Crystals of space group Imm2 that contain phosphorus: formation energy, minimum optical phonon frequency and maximum zone-centre phonon frequency without LO shift

The table below lists the formation energy, minimum optical phonon frequency and maximum zone-centre phonon frequency without LO shift of 17 crystals of space group Imm2 that contain phosphorus, and every value in it was calculated with MACE-MPA-0 in MACE 0.3.16.

| crystal | formation energy (eV/atom) | min. optical phonon at Γ (cm⁻¹) | max. phonon at Γ, no LO shift (cm⁻¹) |
|---|---|---|---|
| In3BiAsP | -0.1207 | 39 | 272.1 |
| TaNbP2 | -0.9274 | 122 | 309.3 |
| Ga3BiAsP | -0.2112 | 50 | 322.3 |
| GaIn2P3 | -0.2848 | 74 | 331.7 |
| VMoP2 | -0.7253 | 167 | 337.7 |
| Ga2In3P5 | -0.2954 | 62 | 340.1 |
| VCrP2 | -0.6243 | 171 | 352.1 |
| Ga5SbP4 | -0.3538 | 63 | 352.7 |
| Ta3As2P | -0.6195 | 93 | 360.5 |
| Al3Sb2As4P | -0.1284 | -47 | 373.5 |
| In3SbPN | 0.0620 | 39 | 383.2 |
| Al3BiAsP | -0.2788 | 67 | 384.0 |
| Al2GaAs2P | -0.4806 | 102 | 395.8 |
| AlGaSbP3 | -0.1971 | 46 | 402.1 |
| Al2In3P5 | -0.3863 | 63 | 414.0 |
| Ga5P3N2 | -0.2964 | 77 | 450.5 |
| B3PN2 | -0.4401 | 273 | 686.3 |

If we sort the table by formation energy, In3SbPN comes out on top with 0.0620 eV/atom, and TaNbP2 sits at the bottom with -0.9274 eV/atom. In most cases, the crystal with the higher minimum optical phonon frequency of a pair is also the one whose formation energy is lower, so one property tends to fall as the other rises. The comparison of B3PN2 with TaNbP2 goes against the trend. Although B3PN2 has the higher minimum optical phonon frequency of the two, 273 cm⁻¹ rather than 122 cm⁻¹, its formation energy is higher: -0.4401 eV/atom against -0.9274 eV/atom. Before moving on, check the sign of every phonon frequency in the table. A negative entry is the usual way of writing an imaginary frequency, and such a frequency means the structure is not stable in this form.